### Crystals that contain tin: minimum optical phonon frequency, mean nearest-neighbour distance and maximum zone-centre phonon frequency without LO shift

For 7 crystals that contain tin, the minimum optical phonon frequency, mean nearest-neighbour distance and maximum zone-centre phonon frequency without LO shift below were computed with WC using SIESTA.

| crystal | structure | min. optical phonon at Γ (cm⁻¹) | mean nearest-neighbour distance (Å) | max. phonon at Γ, no LO shift (cm⁻¹) |
|---|---|---|---|---|
| HfSnO4 | Cmmm | 100.1 | 2.080 | 757 |
| SnSO | P4/nmm | -52.2 | 2.413 | 586 |
| SiSn | wurtzite | 43.3 | 2.606 | 347 |
| SnPb | Pmma | 13.4 | 2.901 | 167 |
| Ba3SnO | Pm-3m | 44.5 | 2.929 | 185 |
| InSn | NiAs type | 75.7 | 3.073 | 124 |
| SnPb | NiAs type | 55.9 | 3.164 | 106 |

- Where the mean nearest-neighbour distance is larger, the maximum zone-centre phonon frequency without LO shift tends to be lower.
- Compare Ba3SnO and SnPb (Pmma): the mean nearest-neighbour distance is 2.929 Å against 2.901 Å, so larger for Ba3SnO, but the maximum zone-centre phonon frequency without LO shift of Ba3SnO, 185 cm⁻¹, is higher than the 167 cm⁻¹ of SnPb (Pmma).
- At the extremes of mean nearest-neighbour distance stand SnPb (NiAs type) with 3.164 Å and HfSnO4 with 2.080 Å.

Any negative phonon frequency in the table is an imaginary one, and its presence means that this form of the structure is not stable.